Calculated values: volume per atom and density of states near the Fermi level of crystals of two elements

For 9 crystals of two elements, the table gives the volume per atom and density of states near the Fermi level as calculated with PBEsol in the unnamed code.

| crystal | structure | volume per atom (Å³) | DOS within 0.2 eV of the Fermi level (states/eV per atom) |
|---|---|---|---|
| NbCu2 | Immm | 13.5 | 0.46 |
| ReW3 | P2/m | 15.4 | 0.71 |
| Cu2Au | cubic Laves | 13.2 | 0.34 |
| PbSe | CsCl type | 25.3 | 0.49 |
| NbB2 | I4_1/amd | 9.1 | 0.33 |
| Al4Cu3 | C2/m | 13.6 | 0.35 |
| WAs2 | P6_222 | 15.9 | 0.51 |
| AlIr7 | Fm-3m | 14.0 | 0.77 |
| CuW3 | Cu3Au type | 14.6 | 0.53 |

Where the density of states near the Fermi level is higher, the volume per atom is mostly larger as well. Compared with PbSe, AlIr7 has the higher density of states near the Fermi level (0.77 states/eV per atom against 0.49 states/eV per atom), yet its volume per atom is smaller, at 14.0 Å³ against 25.3 Å³.